# Debye temperature and Young's modulus computed for crystals that contain germanium

The following table gives calculated Debye temperature and Young's modulus for 14 crystals that contain germanium. The calculations used PET-MAD-S 1.6 and were carried out with UPET.

\begin{tabular}{lrr}
\hline
crystal & elastic Debye temperature (K) & Young's modulus (GPa) \\
\hline
SiGe4Sn (P3m1) & 298 & 86 \\
Ge2SnN4 (Pm) & 451 & 152 \\
Ge2Sn2Se3S (R-3m) & 270 & 78 \\
WMoSiGe3 (Amm2) & 508 & 336 \\
VAlGe2 (R3m) & 186 & 30 \\
Mg4Si3GeN8 (P1) & 818 & 261 \\
SiGe (I-4m2) & 415 & 118 \\
ThGeSe (I4/mmm) & 286 & 137 \\
Zr3Ge3N8 (R3) & 504 & 179 \\
GePb4C3 (Amm2) & 220 & 79 \\
Si6Ge5C (P31m) & 490 & 153 \\
LuIn2Ge (P4/mmm) & 214 & 77 \\
Ge4Te3Se (C2/m) & 276 & 90 \\
GeSnTeS (Cm) & 184 & 37 \\
\hline
\end{tabular}

Across the table, the Debye temperature mostly rises with the Young's modulus, though not in every case. The tendency does not hold for WMoSiGe3 and Mg4Si3GeN8. Although the Young's modulus of WMoSiGe3 is higher (336 GPa compared with 261 GPa), its Debye temperature, 508 K, is lower than that of Mg4Si3GeN8, 818 K.